## Values of mean nearest-neighbour distance and band gap for crystals of three elements

The table below lists the mean nearest-neighbour distance and band gap of 12 crystals of three elements, calculated with LDA in GPAW.

```
crystal                    mean nearest-neighbour distance (Å)  band gap (eV)
Ta6AlAg (Pm-3)                                           2.625            0.0
Mg2TeSe (P3m1)                                           2.598            1.7
Al2NiAg (Heusler)                                        2.588            0.0
Al4SbP3 (Pmm2)                                           2.390            0.4
Ga2AsP (F-43m)                                           2.379            1.0
Zn3TeS2 (P3m1)                                           2.331            0.3
NaSbN2 (R-3m)                                            2.219            2.0
CsSbO3 (cubic perovskite)                                2.209            0.0
TaNbN2 (P4/mmm)                                          2.167            0.0
LaAlO3 (cubic perovskite)                                2.029            3.5
TaGeC2 (P6_3mc)                                          2.009            0.0
CaZn2O3 (P3m1)                                           1.964            1.2
```

A trend linking the band gap to the mean nearest-neighbour distance cannot be discerned among these values.